Crystals of space group P2_1/m: densities of states near the Fermi level

Calculations with PBEsol in FLEUR were carried out for 11 crystals of space group P2_1/m. The table lists the resulting densities of states near the Fermi level. The geometries used were taken from prior relaxations with r2SCAN. No calculation was needed for the mean atomic mass, which followed from the formula.

| crystal | mean atomic mass (u) | DOS within 0.2 eV of the Fermi level (states/eV per atom) |
|---|---|---|
| BaSb2 | 127 | 0.160 |
| WMo3 | 118 | 0.865 |
| HfWSiGe | 116 | 0.442 |
| CuAg2Sn | 99 | 0.257 |
| NbMo3 | 95 | 0.744 |
| CuAg | 86 | 0.317 |
| HfTiSiGe | 82 | 0.392 |
| NiPdGe2 | 78 | 0.346 |
| TiPdSi2 | 53 | 0.340 |
| Al2Cu | 39 | 0.295 |
| Al2Ni | 38 | 0.465 |

Across these crystals, the mean atomic mass gave no useful indication of the density of states near the Fermi level. WMo3 and HfWSiGe had nearly the same mean atomic mass (118 u and 116 u) but clearly different density of states near the Fermi level: 0.865 states/eV per atom against 0.442 states/eV per atom.